The following table summarizes the maximum atomic spin moment and formation energy of 12 crystals of space group C2/m that contain oxygen, as calculated with VASP at the PBE+U level.

```
crystal     max. spin moment of an atom (μB)  formation energy (eV/atom)
MnZn3Ni4O8                               4.6                       −1.46
Fe7PbO12                                 4.3                       −1.51
TaFe2Ag3O6                               3.7                       −1.52
Rb4Fe3O6                                 3.5                       −1.57
Mn4TlSbO9                                4.0                       −1.67
FeSnAs2O8                                3.8                       −1.77
Li2Fe2TeO6                               3.7                       −1.79
MnZn2Fe3O8                               4.3                       −1.80
Li3VCd2O6                                0.0                       −1.96
V2Mn2InO10                               3.5                       −2.03
Cr4Bi2O9F2                               2.8                       −2.07
Ba4VMo2O12                               1.0                       −2.79
```

Among the crystals considered, MnZn3Ni4O8 has the highest formation energy, at −1.46 eV/atom, while the lowest formation energy, −2.79 eV/atom, is obtained for Ba4VMo2O12. In most cases, the formation energy is higher where the maximum atomic spin moment is larger. Contrary to this tendency, MnZn2Fe3O8 has a larger maximum atomic spin moment than TaFe2Ag3O6 (4.3 μB against 3.7 μB), while its formation energy is lower (−1.80 eV/atom against −1.52 eV/atom). The mean formation energy amounts to −2.26 eV/atom for the 3 crystals that contain vanadium and to −1.68 eV/atom for the others.